The following table summarizes the band gaps of 15 crystals that contain potassium, as calculated with Quantum ESPRESSO at the PBEsol level. The structures used here were obtained from a preceding relaxation with PBE. The mean atomic mass was obtained from the formula and not from the calculations.

```
crystal    structure  mean atomic mass (u)  band gap (eV)
K2WBr2Cl4     I4/mmm                 62.63            0.0
K2TaNbO6        P4mm                 44.80            1.5
KScHf2O6        Amm2                 53.70            3.4
K2WBr5Cl        I4mm                 77.45            0.0
K2ZrAlBO6        R3m                 27.56            3.4
K2AgAs          Cmcm                 65.25            1.0
KFe2As2       I4/mmm                 60.13            0.0
KNa2SbI6        P4/m                 96.82            0.3
K2CO3       P6_3/mmc                 23.03            3.2
KCa4AsO3       P-6m2                 35.81            1.2
KLaMoO4         I4mm                 48.28            0.0
K4PdPtF12       R-3m                 38.10            1.6
KAlMo2O8       P-3m1                 32.16            3.9
K2WBr3Cl3       Fmm2                 67.57            0.0
K2WCl6         Fm-3m                 52.75            0.0
```

On the whole, crystals with a larger band gap are found to have a lower mean atomic mass. A deviation is observed for KScHf2O6 compared with KCa4AsO3. Its band gap is larger (3.4 eV against 1.2 eV), but its mean atomic mass (53.70 u) is higher than that of KCa4AsO3 (35.81 u). A further exception is found for K2AgAs and KLaMoO4. Although the band gap of K2AgAs is larger (1.0 eV against 0.0 eV), its mean atomic mass is higher (65.25 u against 48.28 u). For the 7 crystals that contain oxygen, the band gap averages 2.4 eV, against 0.4 eV for all other entries.